### Mean nearest-neighbour distance and density across crystals of three elements

For 10 crystals of three elements, the mean nearest-neighbour distance and density given here were computed with PBEsol, using VASP 6.6.1. The mean atomic mass needs no calculation of this kind, since it is fixed by the formula of each crystal.

```json
[
  {"crystal": "Cd4HgTe5", "structure": "I-4", "mean nearest-neighbour distance (Å)": 2.81, "density (g/cm³)": 6.240, "mean atomic mass (u)": 129},
  {"crystal": "Li2AlTl", "structure": "Heusler", "mean nearest-neighbour distance (Å)": 2.83, "density (g/cm³)": 5.849, "mean atomic mass (u)": 61},
  {"crystal": "MgCd5O6", "structure": "P31m", "mean nearest-neighbour distance (Å)": 2.10, "density (g/cm³)": 6.106, "mean atomic mass (u)": 57},
  {"crystal": "Ni2RuSi6", "structure": "Immm", "mean nearest-neighbour distance (Å)": 2.34, "density (g/cm³)": 5.274, "mean atomic mass (u)": 43},
  {"crystal": "SrTiO3", "structure": "P6_3/mmc", "mean nearest-neighbour distance (Å)": 2.08, "density (g/cm³)": 4.987, "mean atomic mass (u)": 37},
  {"crystal": "ZrTi6N7", "structure": "C2/m", "mean nearest-neighbour distance (Å)": 2.09, "density (g/cm³)": 5.832, "mean atomic mass (u)": 34},
  {"crystal": "K2FeO3", "structure": "Cmcm", "mean nearest-neighbour distance (Å)": 2.04, "density (g/cm³)": 2.849, "mean atomic mass (u)": 30},
  {"crystal": "VOF", "structure": "P2_1/c", "mean nearest-neighbour distance (Å)": 2.01, "density (g/cm³)": 4.769, "mean atomic mass (u)": 29},
  {"crystal": "NaLiO4", "structure": "P2/m", "mean nearest-neighbour distance (Å)": 1.62, "density (g/cm³)": 2.412, "mean atomic mass (u)": 16},
  {"crystal": "Li4NF", "structure": "R-3m", "mean nearest-neighbour distance (Å)": 1.99, "density (g/cm³)": 1.706, "mean atomic mass (u)": 10}
]
```

Of the crystals in the table, Cd4HgTe5 has the highest density, at 6.240 g/cm³, and Li4NF has the lowest, at 1.706 g/cm³. On the whole, the mean atomic mass follows the density. Where the density is higher, the mean atomic mass is usually higher too.

Compare MgCd5O6 with Li2AlTl. The former has the higher density, 6.106 g/cm³ against 5.849 g/cm³, but its mean atomic mass is lower, 57 u against 61 u. The lower density of Li2AlTl follows from its atoms taking up more room than those of MgCd5O6, 17.41 Å³ against 15.46 Å³ per atom, which outweighs their greater mass. Separating out the 3 crystals that contain lithium gives a mean density of 3.322 g/cm³ for that group and 5.151 g/cm³ for the remainder.